Computed band gap and effective hole mass of crystals that contain chlorine

Calculations with LDA in VASP were carried out for 9 crystals that contain chlorine. The table lists the resulting band gap and effective hole mass. The structures were not relaxed in these runs. They had been relaxed earlier with PBEsol.

```
crystal	structure	band gap (eV)	hole mass (mₑ)
K2BrClO6	R3m	4.288	2.1
Rb4Br3Cl	Im-3m	3.979	1.0
Cs4ZnCl6	Im-3m	3.644	2.5
RbK2BiCl6	Fm-3m	3.474	1.0
TlHClF	Ima2	2.580	0.9
LiNbCl6	R-3	1.958	1.1
Cs2Pb2BrCl5	I4/mmm	1.569	0.2
Cs2Pb2Br3Cl3	Fmmm	1.403	0.1
Tl2BiAsCl8	Immm	1.095	0.5
```

Cs4ZnCl6 came out with the largest effective hole mass, 2.5 mₑ. At the other end, Cs2Pb2Br3Cl3 gave 0.1 mₑ. A larger effective hole mass mostly went together with a larger band gap. LiNbCl6 and Rb4Br3Cl went against this trend. LiNbCl6 had the larger effective hole mass of the two (1.1 mₑ against 1.0 mₑ), yet its band gap was smaller: 1.958 eV against 3.979 eV. Band gaps from LDA tended to fall short of measured gaps.